### Films with (001) faces: work function and density of states near the Fermi level

Calculations with PBEsol in Quantum ESPRESSO 7.5 give the work function and density of states near the Fermi level shown here. The set holds 17 films with (001) faces.

| crystal | crystal structure | film | work function (eV) | DOS within 0.2 eV of the Fermi level (states/eV per atom) |
|---|---|---|---|---|
| Zr2Cu(001) | – | 11 Å, Zr at the surface | 4.045 | 1.6 |
| Nb(001) | bcc | 14.7 Å | 3.724 | 1.2 |
| WMo2Si6(001) | Immm | 4.8 Å | 4.820 | 0.8 |
| Ta2NbC3(001) | Immm | 4.7 Å | 4.279 | 0.7 |
| Fe3NiSi4(001) | – | 9 Å, Ni at the surface | 4.702 | 0.5 |
| BaPtSi(001) | – | 10 Å, Pt at the surface | 3.050 | 0.5 |
| WP(001) | Pnma | 12.5 Å | 4.902 | 0.5 |
| Ni3Pd2As10(001) | – | 9 Å, Pd at the surface | 4.856 | 0.5 |
| ZrGe(001) | rock salt | 5.4 Å | 4.399 | 0.4 |
| Ga2Cu(001) | P4/mmm | 11.5 Å | 4.799 | 0.4 |
| Zr2HfN3(001) | Immm | 19.3 Å | 2.969 | 0.4 |
| CoNi3Si4(001) | – | 11 Å, Co at the surface | 4.571 | 0.4 |
| Ta4N5(001) | I4/m | 8.5 Å | 3.118 | 0.4 |
| Al2Cu3(001) | C2/m | 8.5 Å | 4.415 | 0.3 |
| ZrNb2CN2(001) | I4/mmm | 6.7 Å | 2.837 | 0.3 |
| Li4RhH4(001) | I4/m | 8.1 Å | 3.109 | 0.2 |
| NiPdGe(001) | P4/nmm | 18.6 Å | 4.408 | 0.2 |

In this table, density of states near the Fermi level and work function show no clear relation. Work function spans from 2.837 eV for ZrNb2CN2(001) to 4.902 eV for WP(001). So WP(001) has the largest work function and ZrNb2CN2(001) the smallest work function. Group the crystals by whether they contain nitrogen. There are 3 that do, with a mean work function of 2.975 eV. The others have a mean of 4.291 eV.